**Mean nearest-neighbour distance and lattice parameter c of crystals of space group I-42m that contain selenium**

The mean nearest-neighbour distance and lattice parameter c of 16 crystals of space group I-42m that contain selenium are collected here. Each value is the result of a calculation with PBE in CP2K.

\begin{tabular}{lrr}
\hline
crystal & mean nearest-neighbour distance (Å) & c (Å) \\
\hline
TiZnCu2Se4 & 2.45 & 11.265 \\
ZnCu2GeSe4 & 2.45 & 11.383 \\
ZrZnCu2Se4 & 2.48 & 11.395 \\
HfZnCu2Se4 & 2.47 & 11.405 \\
Zn4TeSeS2 & 2.44 & 11.412 \\
Cu2ZnSnSe4 & 2.48 & 11.610 \\
MgZn3Se4 & 2.51 & 11.640 \\
CdCu2SnSe4 & 2.51 & 11.678 \\
Mg4TeSe2S & 2.57 & 12.104 \\
Rb3SbSe4 & 2.88 & 13.163 \\
Rb3VSe4 & 2.73 & 13.418 \\
Zr2HfTiSe8 & 2.59 & 13.511 \\
Zr3HfSe8 & 2.66 & 13.566 \\
ZrHf2TiSe8 & 2.58 & 13.606 \\
Rb3TaSe4 & 2.80 & 13.681 \\
Rb3NbSe4 & 2.81 & 13.710 \\
\hline
\end{tabular}

The lattice parameter c mostly follows the mean nearest-neighbour distance. A larger mean nearest-neighbour distance usually comes with a larger lattice parameter c. Not every crystal fits. Rb3SbSe4 has the larger mean nearest-neighbour distance (2.88 Å, against 2.58 Å for ZrHf2TiSe8) but the smaller lattice parameter c (13.163 Å, against 13.606 Å).